## Calculated bulk modulus, Debye temperature and volume per atom across crystals that contain sulfur

Using SevenNet 0.13.0 with SevenNet-0, we calculated the bulk modulus, Debye temperature and volume per atom of 9 crystals that contain sulfur, and the results are collected in the table. Unlike the other columns, the mean atomic mass comes directly from the formula, not from calculation.

| crystal | bulk modulus (GPa) | elastic Debye temperature (K) | mean atomic mass (u) | volume per atom (Å³) |
|---|---|---|---|---|
| Li3AlGa2SO5 (P1) | 108 | 490.76 | 24.94 | 10.15 |
| LiNbS2 (P-6m2) | 63 | 278.13 | 40.99 | 16.04 |
| Zn2SO (P-4m2) | 83 | 341.58 | 44.70 | 15.92 |
| BaTiSO2 (Pm) | 64 | 313.61 | 49.85 | 18.33 |
| AlGa3Cd2S8 (C2) | 35 | 265.68 | 51.25 | 23.59 |
| Rb2Co3S4 (Fmmm) | 22 | 184.72 | 52.89 | 21.20 |
| Ni2SeS (P3m1) | 79 | 178.06 | 57.10 | 16.91 |
| AlGaW2S8 (Cm) | 69 | 301.84 | 60.07 | 20.07 |
| Sn4Te3SeS4 (Cm) | 25 | 153.12 | 88.74 | 28.39 |

In general, a higher Debye temperature goes with a lower mean atomic mass in this table. BaTiSO2 and LiNbS2 run against this tendency: BaTiSO2 has the higher Debye temperature of the two (313.61 K against 278.13 K), yet its mean atomic mass is higher (49.85 u against 40.99 u).